We look at 6 crystals of space group C2/m that contain hydrogen in this table. The band gap and volume per atom were calculated with PBE, using the unnamed plane-wave code.

| crystal | band gap (eV) | volume per atom (Å³) |
|---|---|---|
| Cu2H | 0.000 | 8.86 |
| V2H | 0.000 | 9.64 |
| NaLi3H8Cl4O4 | 5.173 | 12.39 |
| Ta2H | 0.000 | 12.87 |
| Na3LiH8Cl4O4 | 5.049 | 13.82 |
| MgH4Cl2O2 | 5.288 | 13.85 |

Compare the band gap with the volume per atom. On the whole, a larger band gap comes with a larger volume per atom. NaLi3H8Cl4O4 and Ta2H break the pattern. NaLi3H8Cl4O4 has the larger band gap, at 5.173 eV against 0.000 eV. Its volume per atom, 12.39 Å³, is smaller than the 12.87 Å³ of Ta2H. The mean band gap is 5.170 eV for the 3 crystals that contain chlorine. It is 0.000 eV for all the others.

Volumes from PBE are usually a little larger than measured ones. The densities are therefore slightly too low.